Gap between filled and empty levels and maximum atomic spin moment across a set of point defects in crystals that contain scandium

For this exercise we calculated the gap between filled and empty levels and maximum atomic spin moment of 8 point defects in crystals that contain scandium with PW91, using SIESTA, and collected the results in the table. The structures used here were not relaxed with the same method: they had been relaxed with PBE beforehand.

```
crystal    crystal structure                                                                   defect  gap between filled and empty levels (eV)  max. spin moment of an atom (μB)
Sc2SeC                   R3m                               Sc vacancy (7-fold site), cell of 27 atoms                                     0.049                             1.289
ScInCdO4                 R3m                                             In vacancy, cell of 27 atoms                                     0.000                             0.516
ScAlN2                  P3m1                                        Cu interstitial, cell of 37 atoms                                     0.111                             0.247
ScAlCl6                  R-3                                               Ti-doped, cell of 32 atoms                                     0.000                             0.913
Sc2ZnGeO6                 R3                                                                  4.17% F                                     0.133                             0.340
ScN                   I4/mmm  N interstitial, −3% biaxial strain in the (001) plane, cell of 33 atoms                                     0.000                             0.260
ScAlGaN3                P3m1                                         N interstitial, cell of 37 atoms                                     0.576                             0.577
ScGaCu2O4              P-3m1                                             Ga vacancy, cell of 31 atoms                                     0.000                             0.278
```

Among the crystals that contain aluminium, 3 in number, the gap between filled and empty levels averages 0.229 eV. The other crystals average 0.036 eV. In this table the maximum atomic spin moment and the gap between filled and empty levels show no clear relation to each other.